Table of volume per atom, minimum optical phonon frequency and bulk modulus for crystals that contain strontium

Listed below are 13 crystals that contain strontium with their volume per atom, minimum optical phonon frequency and bulk modulus. The values were calculated in SevenNet at the SevenNet-l3i5+D3(BJ) level.

```
crystal              volume per atom (Å³)  min. optical phonon at Γ (cm⁻¹)  bulk modulus (GPa)
SrTi2PbO6 (Amm2)                     12.4                            60.38               115.2
SrCaHf2O6 (Imm2)                     13.3                            51.62               164.2
Sr2ScTaO6 (P4/mmm)                   13.4                           −52.49               156.2
Sr2ZrTiO6 (Amm2)                     13.5                            68.39               134.4
Sr2ScNbO6 (P4/mmm)                   13.5                          −158.98               151.6
SrHf2PbO6 (Fm-3m)                    14.1                          −159.16               169.8
BaSrZr2O6 (Pmm2)                     14.9                            47.57               147.4
Ba2SrZr3O9 (P4/mmm)                  14.9                           −46.90               154.4
Sr2SiCO6 (R32)                       15.4                            58.26                59.2
BaSrTe2O6 (Pm)                       17.5                            28.74                46.9
Na2Sr2CS (P-6)                       21.1                            76.78                46.0
Sr4Sb2O (I4/mmm)                     29.8                           −44.38                42.9
Sr2I3Br (P3m1)                       42.0                            18.36                12.4
```

The bulk modulus ranged from 12.4 GPa for Sr2I3Br to 169.8 GPa for SrHf2PbO6. Crystals with a higher bulk modulus mostly had a smaller volume per atom. The tendency did not hold for SrHf2PbO6 and SrTi2PbO6. SrHf2PbO6 had a bulk modulus of 169.8 GPa and a volume per atom of 14.1 Å³, while SrTi2PbO6 had 115.2 GPa and 12.4 Å³, so the higher bulk modulus came with the larger volume per atom. Some phonon frequencies in the table were listed as negative. These stood for imaginary frequencies and meant that the structure, as computed, was unstable in this form. Whether every crystal listed can actually be made was not shown by these calculations. Some exist only on paper.